### Band gap, electron affinity and ionisation energy of films that contain calcium

This entry collects 19 films that contain calcium. For each one I list the band gap, electron affinity and ionisation energy, calculated in Quantum ESPRESSO 7.5 at the PBEsol level.

\begin{tabular}{lrrrrr}
\hline
crystal & crystal structure & film & band gap (eV) & electron affinity (eV) & ionisation energy (eV) \\
\hline
Ca3AsN(001) & Pnma & 6.7 Å & 0.6 & 1.61 & 2.2 \\
Ca4SbAsO(100) & I4mm & 4.6 Å & 1.0 & 1.71 & 2.7 \\
CaMg3Zn2O6(10-10) & – & 10 Å, Ca at the surface & 0.6 & 2.25 & 2.9 \\
CaGaN(100) & P4/nmm & 3.5 Å & 0.7 & 2.24 & 2.9 \\
CaH2(110) & fluorite & 5.7 Å & 1.3 & 1.85 & 3.1 \\
Ca2SbCl(11-20) & P3m1 & 11.4 Å & 1.2 & 2.76 & 4.0 \\
CaO(001) & rock salt & 14.3 Å & 3.1 & 1.05 & 4.1 \\
CaSnO3(0001) & R-3 & 10.2 Å & 3.0 & 1.37 & 4.4 \\
CaTe(001) & rock salt & 9.4 Å & 1.6 & 3.02 & 4.6 \\
SrCaS2(110) & – & 8 Å, Ca at the surface & 2.2 & 2.43 & 4.7 \\
CaMnO3(100) & Pnma & 10.6 Å & 0.3 & 5.15 & 5.5 \\
Ca2HF3(010) & – & 7 Å, H at the surface & 4.6 & 1.08 & 5.7 \\
BaCaH2Cl2(100) & – & 9 Å, Ca at the surface & 3.8 & 2.15 & 5.9 \\
Ca2ZrSnS6(010) & P2\_1/c & 10.5 Å & 0.9 & 5.17 & 6.1 \\
Ca3Mo3S4O8(001) & – & 8 Å, S at the surface & 1.7 & 4.86 & 6.5 \\
CaLi2GeO4(100) & I-42m & 7.7 Å & 3.4 & 3.61 & 7.1 \\
CaCl2(111) & fluorite & 11.5 Å & 5.0 & 2.28 & 7.3 \\
CaMoO4(001) & I4\_1/a & 5.7 Å & 3.6 & 3.73 & 7.4 \\
CaSeO4(001) & I4\_1/a & 5.8 Å & 3.7 & 3.90 & 7.6 \\
\hline
\end{tabular}

I get the smallest band gap for CaMnO3(100) (0.3 eV) and the largest band gap for CaCl2(111) (5.0 eV). Where the ionisation energy is higher, the band gap is usually larger too. The rule is not strict. I note Ca2ZrSnS6(010) as an exception. Against CaO(001), it has the higher ionisation energy (6.1 eV against 4.1 eV), while its band gap is smaller (0.9 eV against 3.1 eV). Averaged over the 3 crystals that contain chlorine, the band gap is 3.3 eV. For the rest it is 2.0 eV.